Listed are 10 crystals that contain gold and their density and mean nearest-neighbour distance. The calculations used MACE-MPA-0 and were carried out in MACE 0.3.16. The mean atomic mass is taken from the formula of each crystal. It is not a result of the calculations.

| crystal | density (g/cm³) | mean nearest-neighbour distance (Å) | mean atomic mass (u) |
|---|---|---|---|
| AgAu2Pt (P2/m) | 16.756 | 2.86 | 174.2 |
| Sc2AlAuGe2 (Pmm2) | 6.860 | 2.66 | 76.5 |
| AuPt (Cmme) | 19.133 | 2.80 | 196.0 |
| InTl2AuCl6 (P-3m1) | 4.849 | 2.72 | 93.3 |
| LuAuSn (P6_3mc) | 11.810 | 2.84 | 163.5 |
| NaAuO2 (Cmcm) | 6.567 | 2.12 | 63.0 |
| Zn2AuPd (Heusler) | 11.807 | 2.71 | 108.5 |
| In2Ag8AuSb (Amm2) | 9.976 | 2.93 | 117.6 |
| AgAu (R-3m) | 14.099 | 2.94 | 152.4 |
| Co2Cu3AuSn6 (P312) | 8.763 | 2.60 | 101.5 |

The density ranges from 4.849 g/cm³ for InTl2AuCl6 to 19.133 g/cm³ for AuPt. In most pairs of crystals, the one with the higher density also has the higher mean atomic mass. Sc2AlAuGe2 and InTl2AuCl6 go against this. Although Sc2AlAuGe2 has the higher density of the two (6.860 g/cm³ and 4.849 g/cm³), its mean atomic mass of 76.5 u is lower than the 93.3 u of InTl2AuCl6. InTl2AuCl6 has the heavier atoms, yet it is the less dense of the two. The reason is that its atoms take up more room: 31.959 Å³ per atom against 18.524 Å³ for Sc2AlAuGe2. The density alone does not settle the mean atomic mass. LuAuSn and Zn2AuPd are close in density (11.810 g/cm³, 11.807 g/cm³) yet differ clearly in mean atomic mass (163.5 u, 108.5 u).